Computed degree of spin polarisation near the Fermi level and net spin moment per atom across crystals that contain selenium

Using VASP with r2SCAN+rVV10, we obtained the degree of spin polarisation near the Fermi level and net spin moment per atom of 8 crystals that contain selenium, listed below. Structural relaxation was done separately, with rev-vdW-DF2. The mean atomic mass is not a calculated result but follows directly from the formula.

| crystal | structure | mean atomic mass (u) | degree of spin polarisation (%) | net moment per atom (μB) |
|---|---|---|---|---|
| VSn2SeS5 | P3m1 | 58.63 | 86 | 0.11 |
| HfVPtSe6 | P3m1 | 99.82 | 71 | 0.13 |
| VSnSe2S2 | Pm | 65.29 | 66 | 0.15 |
| VWSe2S2 | P3m1 | 76.14 | 55 | 0.15 |
| PdReSe2S2 | P3m1 | 85.78 | 81 | 0.16 |
| CrNiAs2Se6 | C2 | 73.44 | 10 | 0.19 |
| MnGeSeS | Pmn2_1 | 59.65 | 12 | 1.24 |
| Fe2SeSO | P-6m2 | 47.74 | 45 | 1.31 |

At the two ends of the degree of spin polarisation near the Fermi level range sit VSn2SeS5, with 86 %, and CrNiAs2Se6, with 10 %. Crystals with a larger net spin moment per atom tend to have a lower degree of spin polarisation near the Fermi level. An exception appears for Fe2SeSO and CrNiAs2Se6, where Fe2SeSO has the larger net spin moment per atom (1.31 μB against 0.19 μB) but a higher degree of spin polarisation near the Fermi level (45 % against 10 %). For the 4 crystals that contain vanadium, the degree of spin polarisation near the Fermi level averages 70 %. The other crystals average 37 %.